Calculated maximum shift of a host atom and defect formation energy for point defects in crystals that contain iodine

Each of the 9 point defects in crystals that contain iodine in this table has its maximum shift of a host atom and defect formation energy given, calculated with SevenNet-0 in SevenNet.

| crystal | crystal structure | defect | max. shift of a host atom (Å) | defect formation energy (eV) |
|---|---|---|---|---|
| Cs2SnI6 | Fm-3m | Cs interstitial, cell of 37 atoms | 2.236 | -2.1 |
| MgHf2IN3 | P4/mmm | N interstitial, cell of 29 atoms | 0.571 | 1.4 |
| TlI | I4/mmm | Tl interstitial, +1% biaxial strain in the (001) plane, cell of 33 atoms | 0.435 | 1.6 |
| MgCdI4 | – | I vacancy (next to 1 Cd and 2 Mg), sheet, cell of 35 atoms | 0.366 | 1.3 |
| SrI2 | Pnma | I vacancy (3-fold site), cell of 23 atoms | 0.362 | -0.9 |
| Hf2Si2PI | P4mm | P vacancy, cell of 23 atoms | 0.107 | 1.8 |
| Li4IN | R-3m | I vacancy, cell of 23 atoms | 0.090 | 2.9 |
| LaBi2IO4 | P4/mmm | I vacancy, cell of 31 atoms | 0.043 | 1.2 |
| La2C2IBr | – | Br-on-I antisite, sheet, cell of 24 atoms | 0.023 | -0.6 |

Knowing the defect formation energy of a crystal in this table tells us little about its maximum shift of a host atom. The defect formation energy ranges from -2.1 eV for the Cs interstitial in Cs2SnI6 up to 2.9 eV for the I vacancy in Li4IN. The defects are neutral, and their energies are for atoms exchanged with the pure elements.